# Calculated ionisation energy and electron affinity of films that contain tin

For 18 films that contain tin I calculated the ionisation energy and electron affinity with HSE06@PBE, using GPAW 26.7.0, and the following table sets out the results. For the structures I relied on a prior relaxation with PBE, a separate method from the one behind these numbers.

| crystal | crystal structure | film | ionisation energy (eV) | electron affinity (eV) |
|---|---|---|---|---|
| SnSiO4(100) | P-42_1m | 6.8 Å | 9.054 | 5.352 |
| SnO2(101) | rutile | 10.8 Å | 8.583 | 6.592 |
| CdMoSnO6(11-20) | P312 | 8.0 Å | 8.579 | 5.083 |
| ZnSn2O5(001) | Cmcm | 15.6 Å | 7.920 | 5.708 |
| ZnSnO3(100) | C2/m | 18.9 Å | 7.611 | 5.320 |
| SnSe2(110) | I-42d | 17.8 Å | 6.794 | 4.793 |
| Sr2ZrSnO6(100) | I4/m | 5.8 Å | 6.615 | 2.088 |
| SrSnO3(001) | Pnma | 5.8 Å | 6.577 | 3.075 |
| BaAg2SnSe4(010) | I222 | 3.9 Å | 6.351 | 3.679 |
| Si2SnC3(100) | Imm2 | 9.7 Å | 5.646 | 4.599 |
| Ge2SnTeSe2(11-20) | P3m1 | 4.2 Å | 5.279 | 3.737 |
| MgSn2O3(010) | P2_1/m | 6.0 Å | 5.260 | 2.860 |
| Si5Sn(11-20) | P3m1 | 8.0 Å, H-capped | 5.066 | 3.271 |
| SiSn(110) | zinc blende | 6.4 Å, H-capped | 5.063 | 3.034 |
| SnC(110) | zinc blende | 7.2 Å, H-capped | 5.046 | 2.183 |
| Ge2Sn2Te3Se(010) | Cm | 4.3 Å | 4.907 | 3.688 |
| SnPbSeS(11-20) | R3m | 12.8 Å | 4.836 | 3.499 |
| SnPbTe2(110) | P4/mmm | 16.2 Å | 4.334 | 3.645 |

I find the highest ionisation energy for SnSiO4(100), at 9.054 eV, and the lowest for SnPbTe2(110), at 4.334 eV. If I compare two crystals from the table, the one with the higher ionisation energy more often than not has the larger electron affinity. Compare Sr2ZrSnO6(100) and Ge2Sn2Te3Se(010). The ionisation energy is 6.615 eV for Sr2ZrSnO6(100) and 4.907 eV for Ge2Sn2Te3Se(010), the electron affinity 2.088 eV and 3.688 eV. Here the crystal with the higher ionisation energy has the smaller electron affinity, contrary to the trend. Of the crystals in the table, 8 contain oxygen. Their mean ionisation energy is 7.525 eV, against 5.332 eV for the remaining ones.